A table of band gap, mean nearest-neighbour distance and bulk modulus for crystals that contain lutetium

This table gathers calculated values of band gap, mean nearest-neighbour distance and bulk modulus for 10 crystals that contain lutetium. The calculations used LDA and were run in VASP.

| crystal | structure | band gap (eV) | mean nearest-neighbour distance (Å) | bulk modulus (GPa) |
|---|---|---|---|---|
| LuYN2 | P4/mmm | 0.0 | 2.3721 | 192.98 |
| LuN | rock salt | 0.0 | 2.3312 | 208.56 |
| La3LuN4 | Pm-3m | 0.0 | 2.5507 | 150.55 |
| LuH2 | fluorite | 0.0 | 2.1305 | 104.64 |
| LaLuO3 | P3m1 | 4.1 | 2.2383 | 149.73 |
| LuAl2GaO6 | R3 | 4.4 | 1.9137 | 212.05 |
| LaLu3N4 | Pm-3m | 0.0 | 2.4126 | 178.28 |
| LuInN2 | P3m1 | 0.9 | 2.1530 | 132.86 |
| LuGaO3 | R3c | 3.7 | 1.9744 | 169.85 |
| LuTaSi2O8 | I-4m2 | 3.5 | 1.7068 | 238.78 |

- As a general tendency, the mean nearest-neighbour distance is smaller in crystals whose band gap is larger.
- For LaLuO3 and LuH2 the pattern is reversed: LaLuO3 leads in band gap (4.1 eV against 0.0 eV), yet its mean nearest-neighbour distance is larger (2.2383 Å against 2.1305 Å).
- The 4 crystals that contain oxygen have a mean band gap of 3.9 eV, compared with 0.1 eV for the rest.